Calculated maximum atomic spin moment and maximum shift of a host atom for point defects in crystals that contain barium

Below are 6 point defects in crystals that contain barium. For each, the table gives maximum atomic spin moment and maximum shift of a host atom, calculated with LDA in the unnamed plane-wave code.

| crystal | crystal structure | defect | max. spin moment of an atom (μB) | max. shift of a host atom (Å) |
|---|---|---|---|---|
| Ba2ZrTiO6 | P4mm | Ti vacancy, cell of 39 atoms | 0.4 | 0.29 |
| Ba3GeO5 | I4/mcm | Ba vacancy (10-fold site), cell of 35 atoms | 0.4 | 0.29 |
| Ba3TiO5 | I4/mcm | Ba vacancy (10-fold site), cell of 35 atoms | 0.4 | 0.30 |
| BaTiO3 | Amm2 | Ti vacancy, +2.4% biaxial strain in the (001) plane, cell of 29 atoms | 0.3 | 0.29 |
| BaSrTiSnO6 | Pmm2 | H interstitial, cell of 31 atoms | 0.3 | 0.23 |
| Ba4ICl7 | Pm | Cl vacancy (site 6 of 7), cell of 23 atoms | 0.0 | 0.13 |

Compare the two ends. The Ba vacancy in Ba3TiO5 shows the largest maximum shift of a host atom, 0.30 Å. The Cl vacancy in Ba4ICl7 shows the smallest maximum shift of a host atom, 0.13 Å. Maximum shift of a host atom and maximum atomic spin moment tend to move together. Where the maximum shift of a host atom is larger, the maximum atomic spin moment is mostly larger.